**Calculated maximum zone-centre phonon frequency without LO shift, minimum optical phonon frequency, density and volume per atom for crystals that contain tantalum**

We start from 6 crystals that contain tantalum. For each of them the table gives the maximum zone-centre phonon frequency without LO shift, minimum optical phonon frequency, density and volume per atom, calculated at the PBEsol level with VASP.

| crystal | structure | max. phonon at Γ, no LO shift (cm⁻¹) | min. optical phonon at Γ (cm⁻¹) | density (g/cm³) | volume per atom (Å³) |
|---|---|---|---|---|---|
| TaNb2CN2 | P-6m2 | 674.7 | 134.07 | 10.39 | 10.84 |
| ScTaFeRu | P4mm | 299.1 | 113.44 | 10.65 | 14.93 |
| Ta3Mo2 | I4/mmm | 233.1 | 71.04 | 14.71 | 16.59 |
| LuTaS4 | P-4m2 | 371.6 | -73.58 | 6.76 | 19.82 |
| KCaZrTaO6 | F-43m | 905.5 | -180.13 | 5.59 | 13.28 |
| Ta2SO4 | C2/m | 933.3 | -316.44 | 5.17 | 21.01 |

The volume per atom is largest for Ta2SO4, at 21.01 Å³, and smallest for TaNb2CN2, at 10.84 Å³. Crystals with a higher minimum optical phonon frequency mostly have a smaller volume per atom, although this is a tendency rather than a strict rule. Ta3Mo2 and KCaZrTaO6 go against this. The minimum optical phonon frequency is higher for Ta3Mo2 (71.04 cm⁻¹) than for KCaZrTaO6 (-180.13 cm⁻¹), whereas the volume per atom of Ta3Mo2, 16.59 Å³, is larger than that of KCaZrTaO6, 13.28 Å³.

Look for negative entries in the phonon table. By convention these are imaginary frequencies, and an imaginary frequency tells us that the structure is not stable as given. Not all of these crystals need be possible to make. The calculations do not settle that question, and some entries exist only on paper.